Using VASP 6.6.1 at the AM05 level, we have calculated the volume per atom and band gap of 11 crystals that contain germanium, and the table below sets them side by side. We should add that the mean atomic mass does not come from the calculations, since it is fixed by the chemical formula alone.

| crystal | structure | mean atomic mass (u) | volume per atom (Å³) | band gap (eV) |
|---|---|---|---|---|
| GeBiSbTe4 | I-4m2 | 131 | 31.66 | 0.00 |
| Li2GeC | P6_3/mmc | 25 | 12.69 | 0.00 |
| GeSn | zinc blende | 96 | 28.94 | 0.00 |
| Ge3Sn | P-4m2 | 84 | 26.05 | 0.00 |
| NiGe | P6/mmm | 66 | 13.71 | 0.00 |
| ScAuGe | half-Heusler | 105 | 19.82 | 0.31 |
| SiGe | Pmc2_1 | 50 | 21.51 | 0.45 |
| HfGeSO2 | P4/mmm | 63 | 16.41 | 0.56 |
| ZrGeSn2O8 | Pmm2 | 44 | 11.00 | 0.86 |
| HfGeO4 | I-4m2 | 53 | 12.36 | 2.98 |
| Al2SiGeO7 | Cm | 24 | 10.54 | 3.76 |

On the whole, crystals with a larger band gap tend to have a smaller volume per atom, although the trend is not without exceptions. The tendency does not hold for SiGe and Li2GeC. With a larger band gap (0.45 eV against 0.00 eV), SiGe still has a larger volume per atom (21.51 Å³ against 12.69 Å³). For the 4 crystals that contain oxygen, the mean band gap is 2.04 eV, and for all the others it is 0.11 eV.